Calculated minimum direct gap and effective electron mass are given here for 10 crystals that contain oxygen. The method is PBEsol+D3, and the program is SIESTA. The crystal structures had been relaxed beforehand with PBEsol.

```
crystal,structure,minimum direct gap (eV),electron mass (mₑ)
AlInO3,R3c,2.44,0.28
Si2CO6,C222,6.08,0.62
LiH2BrO,Cmcm,4.61,0.37
Na2ZnSnO4,C2/m,1.73,0.30
Mg2Al3GaO8,Cm,3.36,0.34
LiH2IO,Cmcm,3.80,0.32
Sr2SnO4,I4/mmm,3.02,0.35
SiGe2SnO8,Immm,1.71,0.25
LiH2ClO,Cmcm,5.57,0.45
AlGa2InO6,P-3m1,2.17,0.24
```

Where the minimum direct gap is larger, the effective electron mass is usually larger too. Compare LiH2IO with Sr2SnO4. The minimum direct gap of LiH2IO is larger: 3.80 eV against 3.02 eV. The effective electron mass of LiH2IO is smaller: 0.32 mₑ against 0.35 mₑ. One element moves down its group in LiH2ClO 0.45 mₑ, LiH2BrO 0.37 mₑ, LiH2IO 0.32 mₑ. The effective electron mass declines at every step.